**Crystals that contain mercury and their Drude plasma energy and basal-plane product of resistivity and mean free path**

The table lists the Drude plasma energy and basal-plane product of resistivity and mean free path of 6 crystals that contain mercury. All values were calculated with PBEsol in GPAW.

```
crystal         Drude plasma energy (eV)  basal-plane product of resistivity and mean free path (×10⁻¹⁶ Ω m²)
InHg (R-3m)                        9.316                                                                 8.47
CdHg2 (P6/mmm)                     8.902                                                                 9.76
Hf2Hg (I4/mmm)                     4.079                                                                11.57
LiHg2 (P6/mmm)                     7.101                                                                12.79
NaHg2 (P6/mmm)                     6.669                                                                15.48
LaHg2 (P6/mmm)                     5.053                                                                17.15
```

Look at the Drude plasma energy and the basal-plane product of resistivity and mean free path side by side. Where the Drude plasma energy is higher, the basal-plane product of resistivity and mean free path is mostly smaller. One exception is NaHg2 against Hf2Hg. NaHg2 has the higher Drude plasma energy (6.669 eV against 4.079 eV). Yet its basal-plane product of resistivity and mean free path is larger: 15.48 ×10⁻¹⁶ Ω m² against 11.57 ×10⁻¹⁶ Ω m². Of all crystals in the table, InHg has the highest Drude plasma energy, at 9.316 eV. The lowest Drude plasma energy belongs to Hf2Hg, at 4.079 eV.